This table reports calculated elastic constant C12 and effective hole mass for 9 crystals of space group I4/m. The calculations used PBEsol in the unnamed plane-wave code.

```json
[
  {"crystal": "In2Te5", "C12 (GPa)": 3.6, "hole mass (mₑ)": 0.295},
  {"crystal": "Sc4GaN5", "C12 (GPa)": 132.0, "hole mass (mₑ)": 0.390},
  {"crystal": "Sr5TeSe4", "C12 (GPa)": 22.8, "hole mass (mₑ)": 0.392},
  {"crystal": "Sc4InN5", "C12 (GPa)": 113.0, "hole mass (mₑ)": 0.439},
  {"crystal": "Ba4PbO5", "C12 (GPa)": 55.7, "hole mass (mₑ)": 0.779},
  {"crystal": "Sr4CaO5", "C12 (GPa)": 55.2, "hole mass (mₑ)": 0.828},
  {"crystal": "Ba4CaO5", "C12 (GPa)": 53.8, "hole mass (mₑ)": 0.924},
  {"crystal": "Ba4SrO5", "C12 (GPa)": 52.5, "hole mass (mₑ)": 0.943},
  {"crystal": "Sr2AgSbO6", "C12 (GPa)": 111.9, "hole mass (mₑ)": 1.490}
]
```

With 132.0 GPa, Sc4GaN5 shows the highest elastic constant C12 of the crystals listed, whereas In2Te5 shows the lowest elastic constant C12, 3.6 GPa. In this set, elastic constant C12 and effective hole mass do not appear to be related in any clear way. For Sc4InN5 and Sr2AgSbO6, the elastic constant C12 is almost the same (113.0 GPa versus 111.9 GPa), whereas the effective hole mass differs distinctly (0.439 mₑ versus 1.490 mₑ).